The values in this table come from r2SCAN calculations in VASP and cover the work function, surface energy and mean nearest-neighbour distance of 17 films that contain platinum.

```
crystal        crystal structure    film  work function (eV)  surface energy (J/m²)  mean nearest-neighbour distance (Å)
PtO(101)                P4_2/mmc  10.7 Å                 5.5                  1.114                               2.0157
PtS(101)                P4_2/mmc   6.0 Å                 5.8                  0.883                               2.2767
NiPtSi2(010)              Pmc2_1  11.6 Å                 4.7                  2.191                               2.3133
PtIrSiGe(100)             Pmn2_1   3.6 Å                 4.8                  1.230                               2.3733
PdPtSi2(010)              P2_1/m   7.1 Å                 4.9                  1.539                               2.3791
HfPtSi2(010)              Pmn2_1   5.7 Å                 4.6                  1.487                               2.4589
PtRu(11-20)              WC type   4.1 Å                 5.1                  2.465                               2.4917
Al2Pt(110)          antifluorite  12.5 Å                 4.6                  1.496                               2.5173
BaPtGe(001)                P2_13  13.5 Å                 2.9                  0.954                               2.6515
PtSn(10-10)            NiAs type   3.6 Å                 4.5                  1.028                               2.6528
CuPt2W(110)               P4/mmm   7.8 Å                 5.0                  2.542                               2.6544
MnPt(101)                 P4/mmm   8.9 Å                 4.6                  1.510                               2.6570
Ag2Pt3(001)                 C2/m   4.5 Å                 4.3                  1.378                               2.7091
Mg2PtSn(0001)           P6_3/mmc  16.9 Å                 2.6                  0.945                               2.7114
PdPt(110)                 P4/mmm   9.7 Å                 5.4                  1.896                               2.7299
CdPt3(111)            Cu3Au type   4.6 Å                 5.0                  1.430                               2.7522
Au8Pt(001)                I4/mmm   8.1 Å                 5.1                  1.153                               2.8286
```

The mean nearest-neighbour distance ranges from 2.0157 Å for PtO(101) to 2.8286 Å for Au8Pt(001). Sorting by work function leaves the mean nearest-neighbour distance without a recognizable pattern.